## Calculated formation energy and elastic constant C12 of crystals that contain aluminium

The table lists the formation energy and elastic constant C12 of 6 crystals that contain aluminium, calculated with PBE in the unnamed plane-wave code.

```
crystal	formation energy (eV/atom)	C12 (GPa)
AlN (wurtzite)	-1.37	127.3
V2Al (P4_2/mnm)	-0.19	104.0
Al2SnPbO6 (P4/mmm)	-1.81	186.7
AlGaIn2As4 (P3m1)	-0.29	37.3
Al3InO6 (R-3)	-2.54	152.5
VCr2AlO6 (R3)	-2.24	155.0
```

Across the table, the elastic constant C12 tends to be lower in crystals whose formation energy is higher. Compare Al2SnPbO6 and Al3InO6: the formation energy is −1.81 eV/atom for Al2SnPbO6 and −2.54 eV/atom for Al3InO6, while the elastic constant C12 is 186.7 GPa and 152.5 GPa. So the crystal with the higher formation energy here has the higher elastic constant C12. V2Al has the highest formation energy, −0.19 eV/atom, while Al3InO6 has the lowest, −2.54 eV/atom.